**Results for crystals that contain aluminium: mean nearest-neighbour distance, band gap and formation energy**

This section reports calculated values of the mean nearest-neighbour distance, band gap and formation energy for 12 crystals that contain aluminium. All calculations were carried out in VASP 6.6.1 at the r2SCAN level.

\begin{tabular}{lrrr}
\hline
crystal & mean nearest-neighbour distance (Å) & band gap (eV) & formation energy (eV/atom) \\
\hline
AlGaIn8As10 (Cm) & 2.5677 & 0.31 & -0.41 \\
MgHfAl2O6 (P4/mmm) & 1.9442 & 2.85 & -2.98 \\
TiAlCuPt (F-43m) & 2.6476 & 0.00 & -0.78 \\
Ta2AlW (P4\_2/mmc) & 2.6190 & 0.00 & -0.13 \\
Y2AlInO6 (R3) & 2.0091 & 4.50 & -3.21 \\
Al3Ni2 (R-3m) & 2.4753 & 0.00 & -0.11 \\
AlIn4P5 (I-4m2) & 2.5034 & 1.45 & -0.43 \\
Li2AlInSe4 (I-4) & 2.4605 & 2.74 & -1.16 \\
LaAlAu (P6\_3/mmc) & 2.8726 & 0.00 & -0.77 \\
Al3Cu2Pt (Fmm2) & 2.4419 & 0.00 & -0.34 \\
Al3Ga3Sb2As3P (P31m) & 2.4524 & 1.24 & -0.43 \\
AlAgPt2F12 (P-1) & 1.8954 & 1.63 & -2.05 \\
\hline
\end{tabular}

The crystals LaAlAu and AlAgPt2F12 mark the two ends of the range in mean nearest-neighbour distance, with 2.8726 Å and 1.8954 Å, respectively. The data suggest an inverse link between mean nearest-neighbour distance and band gap, in the sense that a smaller band gap is mostly found together with a larger mean nearest-neighbour distance. Against this tendency, AlIn4P5 has a larger mean nearest-neighbour distance than Al3Cu2Pt (2.5034 Å and 2.4419 Å) but a larger band gap (1.45 eV and 0.00 eV). AlGaIn8As10 and Al3Ni2 also depart from the tendency. The mean nearest-neighbour distance of AlGaIn8As10 is larger (2.5677 Å compared with 2.4753 Å), but its band gap is larger, at 0.31 eV against 0.00 eV for Al3Ni2. With a mean nearest-neighbour distance of 2.4753 Å, Al3Ni2 is nearly matched by Li2AlInSe4 (2.4605 Å) in this respect, yet the band gap differs markedly, being 0.00 eV for Al3Ni2 and 2.74 eV for Li2AlInSe4. Not all of these crystals need exist in practice. Calculations of this kind cannot show whether they can be made, and some exist only on paper.